For 9 crystals of space group P4/mmm, the volume per atom and density were calculated with PBE using VASP 6.6.1, and the results are collected in the table.

| crystal | volume per atom (Å³) | density (g/cm³) |
|---|---|---|
| YMg2O2 | 13.7 | 4.1 |
| B2Se | 15.1 | 3.7 |
| Ta2GeO | 15.3 | 12.2 |
| Al2Rh | 17.0 | 5.1 |
| NaBe2 | 20.4 | 1.1 |
| Nb2Sn2S | 22.3 | 6.8 |
| Sc2Ge | 28.3 | 3.2 |
| CaZr | 28.3 | 3.9 |
| CsDyPt | 43.2 | 6.3 |

No clear connection between the density and the volume per atom was found in this set. We computed each density from the mean atomic mass and the volume per atom: mass in u divided by volume in Å³, times 1.6605, gives the density in g/cm³. CsDyPt gave the largest volume per atom of all the crystals listed (43.2 Å³), and YMg2O2 gave the smallest volume per atom (13.7 Å³).

We expected PBE to overestimate the volumes slightly, and therefore to give densities slightly below measured values.